### Ionisation energy, minimum direct gap and electron affinity of films that contain tin from calculation

This table holds calculated values, not measured ones: the ionisation energy, minimum direct gap and electron affinity of 12 films that contain tin, obtained with HSE06@PBE in GPAW. The geometries were fixed in advance by a relaxation with PBEsol, and these calculations used them as they were.

| crystal | crystal structure | film | ionisation energy (eV) | minimum direct gap (eV) | electron affinity (eV) |
|---|---|---|---|---|---|
| SnSiO4(110) | C222_1 | 15.3 Å | 9.65 | 4.6 | 5.3 |
| Si3Ge2Sn(010) | Imm2 | 6.0 Å, H-capped | 4.87 | 1.7 | 3.1 |
| SnO2(0001) | P3_221 | 8.3 Å | 8.75 | 3.4 | 5.4 |
| Ge2SnTe2Se(11-20) | P3m1 | 8.4 Å | 4.74 | 1.0 | 3.9 |
| GeSnO4(001) | P2_1/c | 9.8 Å | 8.82 | 2.3 | 6.5 |
| BaSnS2(010) | – | 12 Å, Ba at the surface | 4.11 | 2.5 | 1.7 |
| SrSnS3(010) | Pnma | 3.9 Å | 7.26 | 3.7 | 3.5 |
| SrSnO2(010) | P2_1/m | 8.9 Å | 4.55 | 3.1 | 1.7 |
| HfSnS4(110) | Imma | 7.7 Å | 6.75 | 1.8 | 4.9 |
| Sn2SeS(100) | Pmn2_1 | 4.1 Å | 5.21 | 1.6 | 3.8 |
| GeSnN2(010) | Ima2 | 7.7 Å | 5.05 | 2.5 | 3.0 |
| Cs2SnBr6(111) | Fm-3m | 6.2 Å | 7.13 | 2.9 | 4.2 |

Crystals with a higher ionisation energy mostly have a larger electron affinity as well. The tendency does not hold for SrSnS3(010) and Ge2SnTe2Se(11-20). The ionisation energy of SrSnS3(010) is 7.26 eV and that of Ge2SnTe2Se(11-20) is 4.74 eV, but the electron affinity of SrSnS3(010), 3.5 eV, is smaller than the 3.9 eV of Ge2SnTe2Se(11-20).